The table below lists 7 bismuth-doped crystals with their distance to the site's neighbours and change in volume per atom, all calculated with PBEsol in GPAW.

```
crystal,crystal structure,defect,mean distance to neighbours (Å),change in volume (%)
CdS,rock salt,"Bi-doped, cell of 32 atoms",2.874,3.0
Cu3SbSe4,I-42m,"Bi-doped, cell of 32 atoms",2.736,0.7
Zn3SeS2,P3m1,"Bi-doped, cell of 24 atoms",2.593,2.5
TaNbC2,P-6m2,"Bi-doped, cell of 32 atoms",2.315,2.8
CoSi,R3,"Bi-doped, +1.6% biaxial strain in the (111) plane, cell of 32 atoms",2.667,2.6
ZnTe,wurtzite,"Bi-doped, cell of 36 atoms",2.635,0.3
ZnHgSiSe4,I-4,"Bi-doped, cell of 35 atoms",2.731,2.6
```

In this table there is no clear relation between the distance to the site's neighbours and the change in volume per atom. For Bi-doped Cu3SbSe4 the distance to the site's neighbours is 2.736 Å and for Bi-doped ZnHgSiSe4 it is 2.731 Å, which is nearly the same. The changes in volume per atom differ clearly, though, at 0.7 % and 2.6 %.